# Crystals of space group P-3m1: volume per atom and minimum direct gap

Listed here are 11 crystals of space group P-3m1 with their volume per atom and minimum direct gap, calculated at the vdW-DF-cx level using SIESTA 5.4.2. The mean atomic mass follows directly from the formula and does not depend on the calculations.

| crystal | volume per atom (Å³) | minimum direct gap (eV) | mean atomic mass (u) |
|---|---|---|---|
| CaH2O2 | 10.58 | 4.25 | 14.8 |
| AlIn2N3 | 11.44 | 1.02 | 49.8 |
| HfTi2Pb3O9 | 12.82 | 2.24 | 69.3 |
| ZrTi2Pb3O9 | 12.90 | 2.21 | 63.5 |
| Y2O3 | 13.40 | 4.57 | 45.2 |
| K2PtF6 | 14.99 | 2.46 | 43.0 |
| K2SnF6 | 15.68 | 4.84 | 34.5 |
| WMoSe4 | 20.53 | 1.29 | 99.3 |
| HfSnS4 | 22.22 | 1.51 | 70.9 |
| Al2TeSe | 28.00 | 1.47 | 65.1 |
| Sc4GeTe7 | 28.71 | 1.01 | 95.5 |

K2SnF6 has the largest minimum direct gap in the table, at 4.84 eV, while Sc4GeTe7 has the smallest, at 1.01 eV. Crystals with a higher mean atomic mass mostly have a smaller minimum direct gap. The tendency does not hold for HfTi2Pb3O9 and AlIn2N3. The mean atomic mass is 69.3 u for HfTi2Pb3O9 and 49.8 u for AlIn2N3, so it is higher for HfTi2Pb3O9, whereas the minimum direct gap of HfTi2Pb3O9 (2.24 eV) is larger than that of AlIn2N3 (1.02 eV). The mean minimum direct gap is 3.32 eV for the 4 crystals that contain oxygen and 1.94 eV for the others.